# Density and volume per atom of crystals of space group Pnma

Using UPET, the density and volume per atom were calculated at the PET-OMat-S+D3(BJ) level for 11 crystals of space group Pnma, and the values are summarised in the following table. The column for mean atomic mass requires no calculation, since it is fixed by the formula of each crystal.

```
crystal	density (g/cm³)	volume per atom (Å³)	mean atomic mass (u)
Rb3LiGe4	3.68	31.20	69
LaAsTe	6.83	27.66	114
BiSeCl	6.52	27.47	108
LaLuSe3	6.88	26.58	110
Sb2Se3	6.04	26.41	96
Bi2S3	7.07	24.16	103
Sb2S3	4.82	23.38	68
SeC2S2N2	2.43	19.05	28
NbPO5	3.22	15.00	29
LaScO3	5.79	13.29	46
Mg2SiO4	3.21	10.39	20
```

In general, the volume per atom tends to be larger where the mean atomic mass is higher. The comparison of LaLuSe3 with Rb3LiGe4 runs counter to this trend. Although LaLuSe3 has the higher mean atomic mass of the two (110 u against 69 u), its volume per atom is smaller (26.58 Å³ against 31.20 Å³). Another departure from the tendency concerns LaScO3 and SeC2S2N2, with mean atomic mass values of 46 u and 28 u and volume per atom values of 13.29 Å³ and 19.05 Å³, respectively, so that the higher mean atomic mass is here accompanied by the smaller volume per atom. Values of the volume per atom range from 10.39 Å³ for Mg2SiO4 to 31.20 Å³ for Rb3LiGe4. Of the crystals in the table, 3 contain oxygen. Their mean volume per atom is 12.89 Å³, whereas the remaining crystals average 25.74 Å³.